We calculated the density of states near the Fermi level, work function and mean nearest-neighbour distance of 15 films with (001) faces with LDA, using GPAW, and collected the results in the table below.

```
crystal          crystal structure                     film  DOS within 0.2 eV of the Fermi level (states/eV per atom)  work function (eV)  mean nearest-neighbour distance (Å)
Lu2Hf3Ge10(001)                  –   9 Å, Lu at the surface                                                      0.474                 4.1                               2.6242
Ta2V3Si10(001)                   –  10 Å, Ta at the surface                                                      0.642                 4.1                               2.4676
WSiGe(001)                    Cmcm                   11.5 Å                                                      0.609                 4.6                               2.5425
InAu3(001)                    Pmmn                   10.2 Å                                                      0.355                 5.0                               2.8194
AlCu2Ru2(001)                    –   7 Å, Cu at the surface                                                      1.045                 5.1                               2.5356
HfSi(001)                     Pnma                   10.3 Å                                                      0.620                 4.3                               2.5262
AlRu(001)                    P2_13                    7.1 Å                                                      0.898                 4.7                               2.4579
CoB(001)                      Pnma                    5.8 Å                                                      0.823                 5.4                               1.8704
Nb(001)                        bcc                   19.6 Å                                                      1.270                 3.9                               2.7668
PtGe(001)                     Pnma                   12.1 Å                                                      0.351                 4.8                               2.4627
W(001)                           –   14 Å, W at the surface                                                      0.720                 4.4                               2.6655
TiSi2(001)                    Cmcm                    8.8 Å                                                      0.345                 4.7                               2.4474
Al5Co2(001)                   C2/m                   11.9 Å                                                      0.487                 4.1                               2.3985
Ru(001)                        fcc                    7.5 Å                                                      1.373                 5.3                               2.5381
MnSe(001)                rock salt                   10.2 Å                                                      0.833                 4.3                               2.4882
```

The highest density of states near the Fermi level in the table belongs to Ru(001) (1.373 states/eV per atom), and the lowest to TiSi2(001) (0.345 states/eV per atom). The density of states near the Fermi level and the mean nearest-neighbour distance appear unrelated in this table, at least in any clear way.

For CoB(001) the density of states near the Fermi level is 0.823 states/eV per atom and for MnSe(001) it is 0.833 states/eV per atom, which is nearly the same. The mean nearest-neighbour distances differ clearly, though, at 1.8704 Å and 2.4882 Å. If we take only the 3 crystals that contain ruthenium, the mean density of states near the Fermi level is 1.105 states/eV per atom. For the rest it is 0.627 states/eV per atom.